For 6 crystals that contain iridium, the table gives the band gap, minimum optical phonon frequency and maximum zone-centre phonon frequency without LO shift. The calculations used HISS as implemented in the unnamed plane-wave code. The mean atomic mass needs no calculation. It follows from the formula.

| crystal | structure | band gap (eV) | min. optical phonon at Γ (cm⁻¹) | max. phonon at Γ, no LO shift (cm⁻¹) | mean atomic mass (u) |
|---|---|---|---|---|---|
| TiMnIrGe | F-43m | 1.7 | 209.3 | 302.79 | 91.9 |
| HfMnIrGe | F-43m | 1.5 | 176.7 | 258.04 | 124.6 |
| Al2PtIr | Heusler | 0.0 | 102.3 | 327.65 | 110.3 |
| ZrMnIrGe | F-43m | 1.8 | 173.5 | 264.84 | 102.8 |
| Cu2Ir | CdI2 type | 0.0 | 89.8 | 239.83 | 106.4 |
| Al2CuIr | Heusler | 0.0 | 121.6 | 323.31 | 77.4 |

In general, a higher minimum optical phonon frequency goes with a larger band gap, with some exceptions. Compare TiMnIrGe and ZrMnIrGe. The minimum optical phonon frequency is 209.3 cm⁻¹ for TiMnIrGe and 173.5 cm⁻¹ for ZrMnIrGe. The band gap of TiMnIrGe, 1.7 eV, is nevertheless smaller than that of ZrMnIrGe, 1.8 eV. Going down the group, the minimum optical phonon frequency changes without a consistent direction: TiMnIrGe 209.3 cm⁻¹, ZrMnIrGe 173.5 cm⁻¹, HfMnIrGe 176.7 cm⁻¹.